Calculated net spin moment per atom and degree of spin polarisation near the Fermi level for crystals of three elements

Using GPAW with WC, the net spin moment per atom and degree of spin polarisation near the Fermi level were calculated for 13 crystals of three elements. The table shows the results. Before these calculations, the structures had been relaxed with another method, PBEsol.

\begin{tabular}{lrrr}
\hline
crystal & structure & net moment per atom (μB) & degree of spin polarisation (\%) \\
\hline
NaFeF3 & Cmcm & 0.800 & 100.0 \\
MnCoS & half-Heusler & 1.333 & 99.0 \\
FeCoPt2 & Pmmm & 1.366 & 59.5 \\
FeNi2Pt & Pmmm & 1.077 & 53.3 \\
LiFeO2 & I4\_1/amd & 0.706 & 50.8 \\
GaFe3Co4 & P4/mmm & 1.758 & 37.1 \\
MnHgTe2 & P-3m1 & 0.626 & 24.8 \\
CoPtMo6 & Pm-3 & 0.174 & 20.6 \\
FePd2Pt & Heusler & 0.960 & 19.2 \\
CoNi3B2 & Fmm2 & 0.119 & 14.9 \\
LaVGe4 & F222 & 0.124 & 13.4 \\
MnCoTe2 & P-3m1 & 0.723 & 6.5 \\
VMnSi2 & P2\_1 & 0.169 & 2.3 \\
\hline
\end{tabular}

On the whole, the net spin moment per atom is larger where the degree of spin polarisation near the Fermi level is higher. NaFeF3 goes against this tendency. Its degree of spin polarisation near the Fermi level is higher than that of GaFe3Co4 (100.0 % against 37.1 %), yet its net spin moment per atom, 0.800 μB, is smaller than the 1.758 μB of GaFe3Co4. A second exception involves LiFeO2 and FePd2Pt. LiFeO2 has the higher degree of spin polarisation near the Fermi level (50.8 % against 19.2 %), yet its net spin moment per atom of 0.706 μB is smaller than the 0.960 μB found for FePd2Pt.